Silver-doped crystals and their calculated substitution energy, distance to the site's neighbours and density of states near the Fermi level

Here are 10 silver-doped crystals with their substitution energy, distance to the site's neighbours and density of states near the Fermi level. Every value comes from a PBEsol calculation in VASP.

| crystal | crystal structure | defect | substitution energy (eV) | mean distance to neighbours (Å) | DOS within 0.4 eV of the Fermi level (states/eV per atom) |
|---|---|---|---|---|---|
| Al3NiPtRh | Amm2 | Ag-doped, cell of 24 atoms | 1.217 | 2.666 | 0.4 |
| MgAl7 | R-3m | Ag-doped, cell of 32 atoms | −0.540 | 2.911 | 0.4 |
| In2Au2SnSb | Pmm2 | Ag-doped, cell of 24 atoms | 0.201 | 3.100 | 0.4 |
| ScAuSi | P-6m2 | Ag-doped, cell of 24 atoms | 0.916 | 2.491 | 0.4 |
| AlCuIr | Pmmm | Ag-doped, cell of 24 atoms | 0.322 | 2.820 | 0.4 |
| In3Au2Pd | Cmmm | Ag-doped, cell of 36 atoms | 0.293 | 2.938 | 0.4 |
| AlCu | R-3m | Ag-doped, cell of 32 atoms | 0.232 | 2.729 | 0.3 |
| CoNi3Si8 | Pm-3m | Ag-doped, cell of 24 atoms | 3.547 | 2.485 | 0.3 |
| Mg4AlSb | R-3m | Ag-doped, cell of 24 atoms | 0.009 | 3.095 | 0.2 |
| BaLaCuBO5 | P4bm | Ag-doped, cell of 36 atoms | 1.249 | 2.081 | 0.1 |

Distance to the site's neighbours and substitution energy roughly move against each other: where the distance to the site's neighbours is larger, the substitution energy is mostly lower. Compare Ag-doped In2Au2SnSb and Ag-doped MgAl7. The distance to the site's neighbours of Ag-doped In2Au2SnSb is larger (3.100 Å against 2.911 Å), but its substitution energy is higher (0.201 eV against −0.540 eV).

The largest distance to the site's neighbours belongs to Ag-doped In2Au2SnSb, at 3.100 Å, and the smallest distance to the site's neighbours to Ag-doped BaLaCuBO5, at 2.081 Å. With distance to the site's neighbours values of 2.491 Å and 2.485 Å, Ag-doped ScAuSi and Ag-doped CoNi3Si8 are close. Their substitution energies, 0.916 eV and 3.547 eV, are far apart. These are neutral defects. The energies assume that atoms are exchanged with the pure elements.